Maximum gap near the Fermi level and maximum atomic spin moment of point defects in crystals that contain hafnium

PBE0@PBE calculations in GPAW supplied the maximum gap near the Fermi level and maximum atomic spin moment of the 8 point defects in crystals that contain hafnium in the following table. Before these calculations, all structures were relaxed with PBEsol.

| crystal | crystal structure | defect | max. gap near the Fermi level (eV) | max. spin moment of an atom (μB) |
|---|---|---|---|---|
| Zr2HfSiO8 | I-4 | Zr vacancy (4-fold site), cell of 23 atoms | 4.04 | 0.399 |
| Hf3Si3N8 | R3 | Si vacancy, cell of 27 atoms | 3.64 | 0.211 |
| HfO2 | P4_2/nmc | Hf vacancy, cell of 23 atoms | 3.62 | 0.403 |
| ZrHf3O8 | Amm2 | N-doped, cell of 24 atoms | 3.43 | 0.225 |
| Zr3HfO8 | Amm2 | Zr vacancy (site 2 of 2), cell of 23 atoms | 3.30 | 0.416 |
| ZrHfO4 | P-4m2 | Zr vacancy, cell of 23 atoms | 3.22 | 0.407 |
| Mg2HfSiO6 | R3 | Sb-doped, cell of 40 atoms | 3.01 | 0.222 |
| Hf2SiGeO8 | I-4m2 | 12.5% N | 2.98 | 0.277 |

Of the crystals in the table, the Zr vacancy in Zr3HfO8 has the largest maximum atomic spin moment, at 0.416 μB, and the Si vacancy in Hf3Si3N8 the smallest, at 0.211 μB. Between maximum atomic spin moment and maximum gap near the Fermi level the table reveals no consistent trend. A mean maximum atomic spin moment of 0.277 μB is found for the 4 crystals that contain silicon, and of 0.363 μB for the rest.